Values of band gaps across crystals that contain aluminium

We ran BLYP+D3(BJ) calculations in SIESTA 5.4.2 on 9 crystals that contain aluminium and collected their band gaps in the table below. The atomic positions and cell shapes used here were obtained earlier with PBEsol. The mean atomic mass column is taken from the formula, not from any of the runs.

```
crystal            mean atomic mass (u)  band gap (eV)
AlInCu2O4 (P-6m2)                 41.61            0.6
Al5Sb3As2 (Imm2)                  65.00            1.2
Al5Sb2As2P (Cm)                   55.92            1.2
Al10Sb5As4P (P1)                  60.46            1.3
Al5SbAs2P2 (P1)                   46.85            1.5
Al5As2P3 (Imm2)                   37.77            1.7
Al2GaP3 (Imm2)                    36.10            1.8
AlGaO3 (Cm)                       28.94            3.2
Al2O3 (R-3)                       20.39            6.2
```

If you sort by band gap, you will see the mean atomic mass fall as the band gap rises for most of the crystals, though not for every one. Take Al10Sb5As4P (band gap 1.3 eV, mean atomic mass 60.46 u) and AlInCu2O4 (band gap 0.6 eV, mean atomic mass 41.61 u). The first has the larger band gap, but its mean atomic mass is higher, which goes against the trend. The mean band gap is 3.3 eV among the 3 crystals that contain oxygen and 1.4 eV among the rest.